Crystals of space group P6/mmm: Poisson's ratio and transverse speed of sound

The Poisson's ratio and transverse speed of sound given here for 12 crystals of space group P6/mmm are computed values. They come from r2SCAN calculations carried out with VASP.

```
crystal	Poisson's ratio	transverse speed of sound (km/s)
LaAg2	0.372	1.44
CoSn	0.263	3.03
WO3	0.241	4.35
TaB2	0.235	4.07
YGa2	0.192	3.24
CrB2	0.188	6.16
TiNbB4	0.155	6.59
HfB2	0.134	4.75
ZrB2	0.131	6.27
ScNbB4	0.124	6.83
TiB2	0.119	7.70
ScB2	0.116	7.45
```

In this table, the Poisson's ratio mostly falls as the transverse speed of sound rises. A few crystals may depart from this. An example against the trend is WO3. Its transverse speed of sound of 4.35 km/s exceeds the 3.24 km/s of YGa2. Its Poisson's ratio of 0.241 is nonetheless higher than that of YGa2, which is 0.192. The Poisson's ratio of LaAg2 is the highest in this set, at 0.372. At the other end, ScB2 has a Poisson's ratio of 0.116.